**Densities of states near the Fermi level of crystals of space group Amm2**

Calculated values (PW91, SIESTA 5.4.2) of the densities of states near the Fermi level for 7 crystals of space group Amm2 follow. The geometries come from a prior relaxation with PBE. Unlike the other columns, the mean atomic mass needs no calculation beyond the formula.

```
crystal     DOS within 0.2 eV of the Fermi level (states/eV per atom)  mean atomic mass (u)
Zn3AlPt3Sn                                                       0.30                115.88
Zn3AlPt3Pb                                                       0.28                126.95
Zn3AlInPt3                                                       0.28                115.40
Zn3AlPt3Si                                                       0.27                104.56
Zn3AlPt3Ge                                                       0.35                110.12
TiCrH                                                            0.80                 33.62
Pd5PtSi3                                                         0.21                 90.16
```

The highest density of states near the Fermi level in the table belongs to TiCrH (0.80 states/eV per atom), the lowest to Pd5PtSi3 (0.21 states/eV per atom). Sorting by mean atomic mass gives no recognisable order in density of states near the Fermi level. The series Zn3AlPt3Si 0.27 states/eV per atom, Zn3AlPt3Ge 0.35 states/eV per atom, Zn3AlPt3Sn 0.30 states/eV per atom, Zn3AlPt3Pb 0.28 states/eV per atom changes one element down a group, but the density of states near the Fermi level does not move consistently.